Table of mean nearest-neighbour distance and surface energy for films that contain titanium

Below are calculated values of mean nearest-neighbour distance and surface energy for 7 films that contain titanium. All calculations used SevenNet-l3i5 in SevenNet.

```
crystal          crystal structure    film  mean nearest-neighbour distance (Å)  surface energy (J/m²)
HfTiN2(001)                   Pmmn  12.5 Å                               2.1477                  2.411
Zr2Ti3N5(100)                 C2/m   9.0 Å                               2.0536                  2.404
Ti2O(10-10)              CdI2 type  10.3 Å                               2.0825                  1.522
Ti2AlCu(110)                  Pmmm   9.2 Å                               2.6851                  1.398
Ti4Al2CN(10-10)              P-3m1  13.0 Å                               2.2495                  1.994
TiMo(100)                     Cmmm   7.9 Å                               2.6590                  2.139
Ti3CN2(100)                   C2/m   4.5 Å                               2.0462                  3.185
```

The surface energy ranges from 1.398 J/m² for Ti2AlCu(110) to 3.185 J/m² for Ti3CN2(100). As a rule, the surface energy is lower for the crystals whose mean nearest-neighbour distance is larger. The tendency does not hold for TiMo(100) and Ti2O(10-10). Although TiMo(100) has the larger mean nearest-neighbour distance, 2.6590 Å against 2.0825 Å, its surface energy of 2.139 J/m² is higher than the 1.522 J/m² of Ti2O(10-10). The mean nearest-neighbour distance of Zr2Ti3N5(100), 2.0536 Å, is close to that of Ti3CN2(100), 2.0462 Å. Their surface energies differ clearly: 2.404 J/m² against 3.185 J/m². For the 4 crystals that contain nitrogen, the mean surface energy is 2.498 J/m², compared with 1.686 J/m² for the others.